### Calculated minimum optical phonon frequency, maximum zone-centre phonon frequency without LO shift and formation energy of crystals of space group I-4m2

The table below lists the minimum optical phonon frequency, maximum zone-centre phonon frequency without LO shift and formation energy of 10 crystals of space group I-4m2. All values were calculated with MACE-MPA-0 using MACE.

```
crystal     min. optical phonon at Γ (cm⁻¹)  max. phonon at Γ, no LO shift (cm⁻¹)  formation energy (eV/atom)
ScNbSi2O8                            144.69                                 976.9                      -2.986
LuTaSi2O8                            137.09                                1018.1                      -3.155
AlGa2SbAs2                            64.32                                 326.8                      -0.313
Pd3Pt3Sb2                             44.44                                 165.2                      -0.308
NaLu2AgO4                             40.68                                 432.7                      -2.683
LaGaGe                               -30.85                                 239.4                      -0.756
HgPb4S5                              -36.41                                 214.0                      -0.298
GeSb2S4                             -174.09                                 225.2                      -0.138
YGeSbS4                             -177.76                                 240.6                      -0.807
RuWN                                -333.70                                 471.5                       0.042
```

If we compare the minimum optical phonon frequency with the formation energy, we see a general tendency for a higher minimum optical phonon frequency to come with a lower formation energy. We should not read too much into this tendency. For Pd3Pt3Sb2 the minimum optical phonon frequency is 44.44 cm⁻¹ and for YGeSbS4 it is -177.76 cm⁻¹, so Pd3Pt3Sb2 has the higher minimum optical phonon frequency. Its formation energy, however, is higher, at -0.308 eV/atom against -0.807 eV/atom. The formation energy of RuWN, 0.042 eV/atom, is the highest in the table, while that of LuTaSi2O8, -3.155 eV/atom, is the lowest. A negative entry in this phonon table should be read as an imaginary frequency. Where such a frequency appears, the structure is not stable in the form shown.